Table of band gaps for crystals of space group R3

This table holds calculated band gaps for 10 crystals of space group R3. The calculations used WC and were run in FLEUR. I took the structures from an earlier relaxation with PBEsol. The mean atomic mass in the table is not a result of the calculations. It follows from the formula of each crystal.

```
crystal        mean atomic mass (u)  band gap (eV)
ScAl3O6                        22.2          5.138
ScAlO3                         24.0          4.404
MgZnGe2O6                      33.1          2.948
Y2ScAlO6                       34.6          4.590
ScInO3                         41.6          3.013
SrCa2Ga3Ge3H3                  49.8          0.353
ZnCdSn2O6                      51.1          1.200
HfZn2SnO6                      52.4          2.647
Co3PtSi4                       60.5          0.000
CoNi3Sn4                       88.7          0.000
```

Averaged over the 7 crystals that contain oxygen, the band gap is 3.420 eV. For the rest it is 0.118 eV. The band gap and the mean atomic mass tend to move in opposite directions in this set. The tendency does not hold for HfZn2SnO6 and SrCa2Ga3Ge3H3. With 2.647 eV against 0.353 eV, HfZn2SnO6 has the larger band gap, but its mean atomic mass, 52.4 u, is higher than that of SrCa2Ga3Ge3H3, 49.8 u.